## Computed volume per atom, formation energy, minimum optical phonon frequency and maximum zone-centre phonon frequency without LO shift of crystals of space group P-4m2 that contain germanium

Here we have 6 crystals of space group P-4m2 that contain germanium. Their volume per atom, formation energy, minimum optical phonon frequency and maximum zone-centre phonon frequency without LO shift were computed with SevenNet-0, using SevenNet 0.13.0.

```
crystal     volume per atom (Å³)  formation energy (eV/atom)  min. optical phonon at Γ (cm⁻¹)  max. phonon at Γ, no LO shift (cm⁻¹)
SiGe3                       22.7                       -0.01                               56                                321.23
NiPd2IrGe2                  14.9                       -0.42                               41                                231.67
Ge3Sn                       26.8                        0.03                               40                                198.38
HfGeO4                      10.9                       -2.38                             -128                                702.85
ZrGeO4                      11.1                       -2.25                             -140                                674.22
ZrHfGe2O8                   11.0                       -2.31                             -140                                695.30
```

The order by formation energy matches the order by volume per atom exactly, for all entries.

In the table, a negative frequency marks an imaginary one. An imaginary frequency means the structure is not stable in this form.